# Table of ionisation energy, band gap and surface energy for films that contain cadmium

For 13 films that contain cadmium, the ionisation energy, band gap and surface energy were calculated with PBEsol using the unnamed code. The values are given below.

```
crystal	crystal structure	film	ionisation energy (eV)	band gap (eV)	surface energy (J/m²)
Mg2CdHgTe4(11-20)	P3m1	9.2 Å	5.5	1.66	0.253
Zn2CdHg3Se3S3(10-10)	P31m	6.2 Å	5.9	1.71	0.281
Zn2CdSe3(10-10)	P6_3mc	3.5 Å	5.6	1.92	0.283
Zn2CdTe3(100)	I-4m2	8.8 Å	5.2	1.62	0.294
Cd3SeS2(100)	Imm2	8.4 Å	5.9	1.56	0.386
CdBiBrO2(010)	P2_1/m	4.2 Å	6.7	3.03	0.405
Mg2CdSe3(010)	Cc	6.3 Å	6.0	2.27	0.457
Mg2ZnCd2S5(100)	Imm2	6.0 Å	5.9	2.05	0.557
CdGeAs2(110)	I-42d	8.4 Å	5.0	0.56	0.568
SrZnCdAs2(11-20)	P3m1	6.5 Å	3.9	0.39	0.657
BaCd2As2(10-11)	P-3m1	10.4 Å	4.4	0.33	0.721
CdO(10-10)	wurtzite	6.3 Å	5.9	0.62	0.751
CdSiN2(010)	Pna2_1	6.7 Å	5.7	1.49	1.855
```

Where a crystal has a larger band gap than another, its ionisation energy is in most cases higher as well. A counterexample is given by Mg2CdHgTe4(11-20) and CdO(10-10). Although Mg2CdHgTe4(11-20) has the larger band gap (1.66 eV against 0.62 eV), a lower ionisation energy is obtained for it (5.5 eV against 5.9 eV). The same is seen when Zn2CdSe3(10-10) is compared with Cd3SeS2(100). Although the band gap of Zn2CdSe3(10-10) is larger (1.92 eV vs. 1.56 eV), the ionisation energy of Zn2CdSe3(10-10) is lower, at 5.6 eV compared with 5.9 eV for Cd3SeS2(100). In terms of band gap, CdBiBrO2(010) comes out on top with 3.03 eV, and BaCd2As2(10-11) at the bottom with 0.33 eV.